The following table gives mean nearest-neighbour distance, formation energy and density for 18 crystals of four elements. These are calculated values, obtained with UPET at the PET-OMAD-S level. The mean atomic mass is not a calculated result: it follows directly from the chemical formula. The calculations do not indicate which of these crystals can be made. Some have so far been described only on paper.

| crystal | mean nearest-neighbour distance (Å) | mean atomic mass (u) | formation energy (eV/atom) | density (g/cm³) |
|---|---|---|---|---|
| YAlGa2N4 (I-4m2) | 2.0316 | 38.9 | -0.7155 | 6.0 |
| Si3GeSnC3 (Pmm2) | 2.0167 | 39.0 | 0.1457 | 4.8 |
| YAl2InN4 (Pmmm) | 2.2177 | 39.2 | -0.7800 | 5.8 |
| Nb3V3CN5 (Cm) | 2.0862 | 42.8 | -1.1409 | 7.5 |
| ScVSiGe (Pm) | 2.5103 | 49.2 | -0.5820 | 5.2 |
| Y3Ga3In2N8 (Cm) | 2.1857 | 51.1 | -0.6509 | 6.9 |
| Cs2SrSnCl6 (P4/mmm) | 2.9965 | 68.5 | -1.9004 | 3.3 |
| ZnCd5SeS5 (P2) | 2.4537 | 72.2 | -0.6451 | 4.9 |
| HfMoCN (P-3m1) | 2.2238 | 75.1 | -0.5958 | 11.2 |
| LiIn2AgSe4 (I-4) | 2.5571 | 82.5 | -0.6027 | 5.2 |
| Cd4HgSeS4 (I-4m2) | 2.5384 | 85.7 | -0.5268 | 5.6 |
| CdHgAs2P2 (C2) | 2.4148 | 87.5 | 0.0100 | 6.2 |
| Cd4TeSeS2 (Pmmm) | 2.7688 | 90.0 | -0.3975 | 6.7 |
| MgSnPb4S6 (P2/m) | 2.8113 | 97.0 | -0.6652 | 6.7 |
| GeSnTeSe (Amm2) | 2.8052 | 99.5 | -0.2479 | 6.3 |
| PdPtSiGe (Pm) | 2.4472 | 100.6 | -0.6063 | 10.9 |
| CaHfAg2Sn4 (P4/mmm) | 3.0696 | 113.6 | -0.3082 | 8.7 |
| CdHgAsBr (R3m) | 2.6330 | 117.0 | -0.2112 | 6.3 |

There is a general tendency for the mean atomic mass to be higher where the mean nearest-neighbour distance is larger. Compare Cs2SrSnCl6 with PdPtSiGe: mean nearest-neighbour distance 2.9965 Å against 2.4472 Å, mean atomic mass 68.5 u against 100.6 u. Here the larger mean nearest-neighbour distance comes with a lower mean atomic mass, contrary to the tendency. ScVSiGe and Cd4HgSeS4 are almost level on mean nearest-neighbour distance, at 2.5103 Å and 2.5384 Å, yet the mean atomic mass is 49.2 u for the one and 85.7 u for the other. The mean nearest-neighbour distance ranges from 2.0167 Å for Si3GeSnC3 to 3.0696 Å for CaHfAg2Sn4.